**Density, volume per atom and formation energy for crystals of space group I4/mcm**

SIESTA 5.4.2 was used with LDA to calculate the density, volume per atom and formation energy of the 10 crystals of space group I4/mcm tabulated below. Unlike the other columns, the mean atomic mass comes straight from the composition and involves no calculation of the crystal.

\begin{tabular}{lrrrr}
\hline
crystal & density (g/cm³) & volume per atom (Å³) & formation energy (eV/atom) & mean atomic mass (u) \\
\hline
PdPb2 & 12.7 & 22.6 & -0.204 & 173.6 \\
Ta2Ni & 15.7 & 14.8 & -0.257 & 140.2 \\
InTe & 6.8 & 29.8 & -0.264 & 121.2 \\
ZnPbS2 & 7.0 & 19.9 & -0.665 & 84.2 \\
Al2Pt & 8.7 & 15.8 & -0.732 & 83.0 \\
SrSbNO2 & 6.5 & 13.0 & -1.740 & 51.1 \\
MgHfO3 & 7.1 & 11.8 & -3.386 & 50.2 \\
MgZrO3 & 4.5 & 12.1 & -3.284 & 32.7 \\
ScGaO3 & 5.4 & 10.0 & -2.899 & 32.5 \\
MgTiO3 & 4.0 & 10.1 & -3.295 & 24.0 \\
\hline
\end{tabular}

On the whole, volume per atom and mean atomic mass rise together: where the volume per atom is larger, the mean atomic mass tends to be higher as well. ZnPbS2 and Ta2Ni go against this tendency. The volume per atom of ZnPbS2 is larger (19.9 Å³ compared with 14.8 Å³), but its mean atomic mass, at 84.2 u, is lower than the 140.2 u of Ta2Ni. Across the set, volume per atom ranges from 10.0 Å³ for ScGaO3 to 29.8 Å³ for InTe.